For 13 crystals that contain copper I computed the density and volume per atom with PBEsol in VASP 6.6.1, and the results are collected in the table below. The mean atomic mass in the table is not a calculated result but follows directly from the formula.

| crystal | structure | density (g/cm³) | mean atomic mass (u) | volume per atom (Å³) |
|---|---|---|---|---|
| NiCu5AgPt | Pmm2 | 11.40 | 84.9 | 12.37 |
| Zr2InCuAu | Cmmm | 9.85 | 111.6 | 18.80 |
| Ni3Cu3Sn2 | Amm2 | 9.60 | 75.5 | 13.06 |
| Co2NiCu2 | Imm2 | 9.37 | 60.7 | 10.76 |
| Al2NiCu4Ag | Pm | 7.87 | 59.3 | 12.52 |
| ZrCu | P4/nmm | 7.62 | 77.4 | 16.87 |
| Cu3AgBr4 | Pm-3m | 6.54 | 77.3 | 19.61 |
| CdCu2GeSe4 | I-42m | 5.74 | 78.5 | 22.71 |
| Al3GaCu4O8 | C2/m | 5.43 | 33.3 | 10.18 |
| Li4In2CoCu | R3m | 5.38 | 47.5 | 14.65 |
| Al7CoCu4 | Cmm2 | 5.03 | 41.8 | 13.81 |
| CuP2HO6 | R32 | 5.03 | 22.2 | 7.35 |
| MnCuF4 | Cmmm | 4.55 | 32.4 | 11.82 |

There is a general tendency for the volume per atom to be larger where the mean atomic mass is higher, with some exceptions. This does not hold for NiCu5AgPt and Li4In2CoCu: the mean atomic mass of NiCu5AgPt is higher (84.9 u compared with 47.5 u), but its volume per atom is smaller, 12.37 Å³ against 14.65 Å³. The same happens with Co2NiCu2 and Al7CoCu4, where Co2NiCu2 has a higher mean atomic mass of 60.7 u against 41.8 u for Al7CoCu4 and still ends up with a smaller volume per atom, 10.76 Å³ as opposed to 13.81 Å³. Looking at the volume per atom, the extremes are CdCu2GeSe4 at 22.71 Å³ and CuP2HO6 at 7.35 Å³. Keep in mind that this kind of calculation says nothing about whether every one of these crystals can be made. Some are known only on paper.